For 10 crystals of space group C2/c that contain oxygen, this entry gives shear modulus, longitudinal speed of sound and transverse speed of sound as obtained from SevenNet-0 calculations in SevenNet. Only the formula is needed for the mean atomic mass, which is therefore not a result of the calculations.

```
crystal    shear modulus (GPa)  longitudinal speed of sound (km/s)  mean atomic mass (u)  transverse speed of sound (km/s)
YScSi2O7                    58                                 7.9                    27                               4.0
TiVO4                       52                                 7.7                    27                               3.5
MgTiO3                      49                                 7.1                    24                               3.8
SrZnSi2O6                   51                                 6.3                    31                               3.5
YMn2O4                      43                                 6.0                    38                               3.0
Ca2TeO5                     49                                 5.9                    36                               3.3
CuSi2SnO6                   36                                 5.3                    33                               2.9
Sr2TeO5                     47                                 5.3                    48                               2.9
Ba2TeO5                     31                                 4.4                    60                               2.3
FeTeO4F                     26                                 4.3                    38                               2.4
```

In most cases, a crystal whose longitudinal speed of sound is higher also has a higher shear modulus. Compared with SrZnSi2O6, MgTiO3 has a higher longitudinal speed of sound, 7.1 km/s against 6.3 km/s. Even so, its shear modulus of 49 GPa is lower than that of SrZnSi2O6, 51 GPa. In this set the shear modulus is highest for YScSi2O7 (58 GPa) and lowest for FeTeO4F (26 GPa). A mean shear modulus of 38 GPa holds for the 4 crystals that contain tellurium. For the remaining crystals it is 48 GPa. Replacing one element by the next in its group lowers the shear modulus at each step: Ca2TeO5 49 GPa, Sr2TeO5 47 GPa, Ba2TeO5 31 GPa.